**Calculated minimum direct gap and ionisation energy for films with (001) faces**

Here are 15 films with (001) faces, and for each one we've got the minimum direct gap and ionisation energy, computed with PBEsol using GPAW.

| crystal | crystal structure | film | minimum direct gap (eV) | ionisation energy (eV) |
|---|---|---|---|---|
| LuAgSe2(001) | P2_12_12_1 | 20.1 Å | 1.00 | 5.76 |
| Sr3Cd2S5(001) | – | 15 Å, Cd at the surface | 0.97 | 6.06 |
| TiGeO4(001) | I4_1/a | 10.2 Å | 2.76 | 7.24 |
| LiI(001) | rock salt | 14.8 Å | 4.29 | 5.99 |
| CaTiO3(001) | Pnma | 8.0 Å | 2.30 | 6.15 |
| PbSe(001) | rock salt | 6.2 Å | 1.10 | 4.38 |
| Pb3Te2Se(001) | Immm | 13.4 Å | 0.44 | 4.59 |
| CuAgCl2(001) | – | 11 Å, Cu at the surface | 0.92 | 5.22 |
| LiSbS2(001) | C2/c | 5.5 Å | 0.68 | 4.76 |
| HfTiO4(001) | P2/c | 10.1 Å | 2.20 | 6.06 |
| Sc2InN3(001) | Immm | 9.6 Å | 0.69 | 3.79 |
| NaClO4(001) | Cmcm | 14.2 Å | 6.02 | 7.59 |
| Ta3In3Te4O8(001) | – | 8 Å, Te at the surface | 0.68 | 4.76 |
| TiO2(001) | – | 14 Å, O at the surface | 2.79 | 6.65 |
| Ta3N5(001) | – | 10 Å, Ta at the surface | 1.33 | 4.77 |

- The range of ionisation energy runs from 3.79 eV for Sc2InN3(001) up to 7.59 eV for NaClO4(001).
- Roughly speaking, crystals with a higher ionisation energy tend to have a larger minimum direct gap too.
- One exception is Sr3Cd2S5(001) against Ta3N5(001): Sr3Cd2S5(001) has the higher ionisation energy (6.06 eV versus 4.77 eV), but its minimum direct gap is smaller, 0.97 eV versus 1.33 eV.
- Of the crystals listed, 6 contain oxygen. Their ionisation energy averages 6.41 eV, against 5.04 eV for the remaining ones.
- If you only looked at ionisation energy, you'd call Sr3Cd2S5(001) (6.06 eV) and LiI(001) (5.99 eV) alike. Their minimum direct gap of 0.97 eV and 4.29 eV says otherwise.